**Crystals of two elements: calculated band gaps**

We calculate the band gaps of 15 crystals of two elements with mBJ in VASP, and the table below gives the results. These calculations start from structures that we relax beforehand with PBEsol. Unlike the other columns, the mean atomic mass follows directly from the formula.

| crystal | structure | mean atomic mass (u) | band gap (eV) |
|---|---|---|---|
| TiO2 | Pbcn | 26.62 | 3.53 |
| Li2S | Pnma | 15.31 | 5.18 |
| AlP | wurtzite | 28.98 | 2.70 |
| Si7Sn | Cm | 39.41 | 0.73 |
| SiSe2 | I-42d | 62.01 | 2.95 |
| CO2 | P6_322 | 14.67 | 7.34 |
| V2O5 | C2/c | 25.98 | 1.85 |
| AlN | wurtzite | 20.49 | 5.35 |
| ZnSe2 | Pa-3 | 74.44 | 1.50 |
| Ta2O5 | Cmmm | 63.13 | 3.57 |
| SiO2 | P3_121 | 20.03 | 8.39 |
| AlSb | wurtzite | 74.37 | 1.56 |
| GaP | wurtzite | 50.35 | 2.30 |
| NbP | I4_1md | 61.94 | 0.00 |
| FeSe2 | Pnnm | 71.26 | 1.13 |

Of all entries, SiO2 shows the largest band gap (8.39 eV) and NbP the smallest band gap (0.00 eV). Sorting the rows by mean atomic mass shows that the band gap mostly drops along the way, so a higher mean atomic mass tends to mean a smaller band gap.

The tendency does not hold for Ta2O5 and V2O5. Although Ta2O5 has the higher mean atomic mass of the two, 63.13 u against 25.98 u, its band gap of 3.57 eV is larger than the 1.85 eV of V2O5. We find nearly the same mean atomic mass for Ta2O5 and NbP, 63.13 u and 61.94 u, while their values of band gap, 3.57 eV and 0.00 eV, differ clearly. Among the crystals that contain oxygen, 5 in all, the mean band gap is 4.94 eV. For the rest it is 2.34 eV.